The table reports electron affinity, ionisation energy and minimum direct gap for 7 films with (11-20) faces. These values were not measured but calculated, with r2SCAN+D4 in the unnamed code. The crystal structures had previously been relaxed with PBE.

```
crystal          crystal structure   film  electron affinity (eV)  ionisation energy (eV)  minimum direct gap (eV)
GaInAs2(11-20)                P3m1  6.3 Å                   4.346                     5.5                     1.54
Mg3ZnO4(11-20)                R-3m  6.0 Å                   3.075                     5.0                     1.94
CdHgTeS(11-20)                P3m1  4.5 Å                   3.761                     5.8                     2.08
Al2PN(11-20)                  P3m1  5.2 Å                   3.746                     5.6                     2.04
InCuO2(11-20)             P6_3/mmc  8.4 Å                   4.232                     4.6                     0.40
Ga5As2P3(11-20)                R3m  7.9 Å                   3.995                     5.5                     1.93
MgHgTeSe(11-20)                R3m  9.0 Å                   4.005                     5.8                     1.75
```

In most cases, the electron affinity is smaller where the minimum direct gap is larger. One deviation is seen for CdHgTeS(11-20) compared with Mg3ZnO4(11-20): the minimum direct gap is larger for CdHgTeS(11-20) (2.08 eV) than for Mg3ZnO4(11-20) (1.94 eV), whereas the electron affinity of CdHgTeS(11-20) (3.761 eV) is larger than that of Mg3ZnO4(11-20) (3.075 eV).